# Computed effective hole mass and minimum direct gap of selected crystals of three elements

We calculated the effective hole mass and minimum direct gap of 10 crystals of three elements with WC, using FLEUR MaX-R8.1. The results are summarized in the table. The crystal structures had been relaxed with PBEsol before these calculations.

| crystal | structure | hole mass (mₑ) | minimum direct gap (eV) |
|---|---|---|---|
| AlInAs2 | R3m | 0.1 | 0.5 |
| TaNbN2 | Imm2 | 0.2 | 0.6 |
| Al2SbP | P-4m2 | 0.2 | 0.5 |
| Al2AsP | R3m | 0.3 | 2.1 |
| Sc4InN5 | I4/m | 0.4 | 1.5 |
| YIn2N3 | Immm | 0.4 | 0.6 |
| Li3ICl2 | I4/mmm | 0.6 | 4.8 |
| SrHfS3 | P3m1 | 0.6 | 1.6 |
| RbCaBr3 | cubic perovskite | 1.3 | 4.4 |
| NaTlO | P6_3mc | 1.5 | 1.6 |

As a rule, the minimum direct gap is larger where the effective hole mass is larger, though the trend is not strict. For NaTlO and Li3ICl2, the relation is reversed. The effective hole mass of NaTlO is larger (1.5 mₑ against 0.6 mₑ), but its minimum direct gap is smaller (1.6 eV against 4.8 eV). The effective hole mass is largest for NaTlO and smallest for AlInAs2, with values of 1.5 mₑ and 0.1 mₑ. On average, the effective hole mass is 0.2 mₑ for the 3 crystals that contain aluminium, and 0.7 mₑ for the rest.